Calculated surface energy, electron affinity, band gap and ionisation energy of films that contain tantalum

Each row of the table below is one of 7 films that contain tantalum. The columns give the surface energy, electron affinity, band gap and ionisation energy, which we calculated with PBE in GPAW.

| crystal | crystal structure | film | surface energy (J/m²) | electron affinity (eV) | band gap (eV) | ionisation energy (eV) |
|---|---|---|---|---|---|---|
| LaTiTaO6(11-20) | P312 | 5.3 Å | 0.792 | 3.829 | 3.12 | 6.9 |
| ScTaO4(100) | Cmmm | 13.4 Å | 1.603 | 5.766 | 0.98 | 6.7 |
| TaGaC2(11-20) | R3m | 8.6 Å | 1.920 | 3.683 | 0.58 | 4.3 |
| TaIrSi2(100) | Pmn2_1 | 4.1 Å | 1.317 | 4.566 | 0.20 | 4.8 |
| YTaO4(010) | P2/c | 5.5 Å | 0.530 | 2.962 | 4.68 | 7.6 |
| MgTa2O6(001) | P4_2/mnm | 4.6 Å | 2.522 | 5.839 | 1.67 | 7.5 |
| TaSiC2(11-20) | R3m | 6.4 Å | 1.803 | 4.051 | 0.18 | 4.2 |

When we sorted the crystals by ionisation energy, the band gap mostly rose along with it: where the ionisation energy was higher, the band gap was usually larger too. Not all crystals followed this. Compared with TaGaC2(11-20), TaIrSi2(100) had a higher ionisation energy, 4.8 eV against 4.3 eV, and still a smaller band gap, 0.20 eV against 0.58 eV. Of all the crystals, YTaO4(010) had the largest band gap (4.68 eV), while TaSiC2(11-20) had the smallest (0.18 eV).